Calculated minimum optical phonon frequency, maximum zone-centre phonon frequency without LO shift and volume per atom of crystals that contain oxygen

In the table below, 6 crystals that contain oxygen are listed together with their minimum optical phonon frequency, maximum zone-centre phonon frequency without LO shift and volume per atom, which were calculated with r2SCAN+SOC using the unnamed plane-wave code.

| crystal | structure | min. optical phonon at Γ (cm⁻¹) | max. phonon at Γ, no LO shift (cm⁻¹) | volume per atom (Å³) |
|---|---|---|---|---|
| K2TaNbO6 | P4/mmm | -192.21 | 826.59 | 12.728 |
| HfTiO4 | P-4m2 | -138.17 | 702.15 | 10.463 |
| HfSnO4 | P-4m2 | -34.33 | 700.74 | 11.300 |
| HfO2 | P4_2/nmc | 57.45 | 676.59 | 11.085 |
| ZrHfO4 | P-4m2 | 75.81 | 659.89 | 11.192 |
| ZrO2 | P4_2/nmc | 102.75 | 647.03 | 11.297 |

No clear relation between the maximum zone-centre phonon frequency without LO shift and the volume per atom is seen in this table. Of the crystals listed, K2TaNbO6 has the largest volume per atom, at 12.728 Å³, and HfTiO4 the smallest, at 10.463 Å³. In the table of phonon frequencies, imaginary frequencies are listed as negative numbers. Where they are present, the structure is taken to be unstable in the given form.